Calculated effective electron mass, maximum zone-centre phonon frequency without LO shift and electronic permittivity for crystals of space group P-4m2

Values of effective electron mass, maximum zone-centre phonon frequency without LO shift and electronic permittivity were calculated for 6 crystals of space group P-4m2 using PBE+D3(BJ) in VASP and are tabulated here.

| crystal | electron mass (mₑ) | max. phonon at Γ, no LO shift (cm⁻¹) | electronic relative permittivity |
|---|---|---|---|
| CdHgI4 | 0.23 | 160.44 | 5.349 |
| ZnHgI4 | 0.23 | 194.65 | 5.385 |
| CdHgBr4 | 0.29 | 188.95 | 4.294 |
| CdHgCl4 | 0.30 | 260.86 | 4.170 |
| MgHgI4 | 0.32 | 299.25 | 4.689 |
| MgHgBr4 | 0.42 | 327.19 | 3.812 |

There is a positive tendency: where the effective electron mass is larger, the maximum zone-centre phonon frequency without LO shift is usually higher. CdHgBr4 is an exception to this: its effective electron mass is larger than that of ZnHgI4 (0.29 mₑ against 0.23 mₑ), yet its maximum zone-centre phonon frequency without LO shift is lower (188.95 cm⁻¹ against 194.65 cm⁻¹). Averaged over the 3 crystals that contain iodine, the effective electron mass is 0.26 mₑ. For the rest of the table the mean is 0.34 mₑ.